Crystals that contain lead: calculated formation energy, Young's modulus, transverse speed of sound and longitudinal speed of sound

We report the formation energy, Young's modulus, transverse speed of sound and longitudinal speed of sound of 8 crystals that contain lead, calculated at the PBE level with VASP 6.6.1.

| crystal | structure | formation energy (eV/atom) | Young's modulus (GPa) | transverse speed of sound (km/s) | longitudinal speed of sound (km/s) |
|---|---|---|---|---|---|
| SiGe2PbO8 | P2 | -1.57 | 206.32 | 3.4 | 6.46 |
| HfPbO3 | cubic perovskite | -2.56 | 223.26 | 2.9 | 5.31 |
| La2SnPbO6 | R-3 | -2.39 | 104.25 | 2.4 | 4.45 |
| Ba4SnPbO8 | P2/m | -2.11 | 87.16 | 2.2 | 4.37 |
| HfTiPb2O6 | P4mm | -2.46 | 115.63 | 2.2 | 4.25 |
| SnPb3Se2S2 | Pmmm | -0.50 | 72.31 | 2.0 | 3.52 |
| SnPb3Te4 | Pm-3m | -0.38 | 61.89 | 1.8 | 3.13 |
| NiPtRh2Pb8 | P422 | -0.04 | 67.53 | 1.4 | 2.93 |

NiPtRh2Pb8 shows the highest formation energy of the set (-0.04 eV/atom). At the other end lies HfPbO3, with -2.56 eV/atom. In broad terms, the Young's modulus tends to be lower where the formation energy is higher. Comparing SiGe2PbO8 with La2SnPbO6 illustrates a departure from the trend. With a formation energy of -1.57 eV/atom against -2.39 eV/atom, SiGe2PbO8 might be expected to follow the pattern, yet its Young's modulus of 206.32 GPa is higher than the 104.25 GPa found for La2SnPbO6. The mean formation energy is -2.22 eV/atom for the 5 crystals that contain oxygen and -0.31 eV/atom for all others.